# Table of bulk modulus and elastic constant C44 for crystals that contain tin

Below are 10 crystals that contain tin. For each, the table gives bulk modulus and elastic constant C44 as calculated with r2SCAN in GPAW 26.7.0.

```
crystal,structure,bulk modulus (GPa),C44 (GPa)
SnC,zinc blende,137.81,126.2
LiNi2Sn,Heusler,124.37,80.1
LiMgPtSn,F-43m,96.29,76.0
Be2GeSnP4,I-4,85.16,74.3
MnPd2Sn,Heusler,140.87,68.9
Li2CuSn,F-43m,56.60,58.7
Si3Sn,P3m1,76.38,41.1
In2CdSnAs4,I-42m,57.13,37.1
SiSn,wurtzite,63.28,34.0
Sn4Se3S,Pm-3m,56.53,19.1
```

For bulk modulus, the top value is 140.87 GPa, for MnPd2Sn. The bottom value is 56.53 GPa, for Sn4Se3S. The bulk modulus follows the elastic constant C44 in most cases. A higher elastic constant C44 tends to mean a higher bulk modulus. Compare LiNi2Sn with MnPd2Sn. LiNi2Sn has the higher elastic constant C44 (80.1 GPa against 68.9 GPa), but its bulk modulus is lower (124.37 GPa against 140.87 GPa).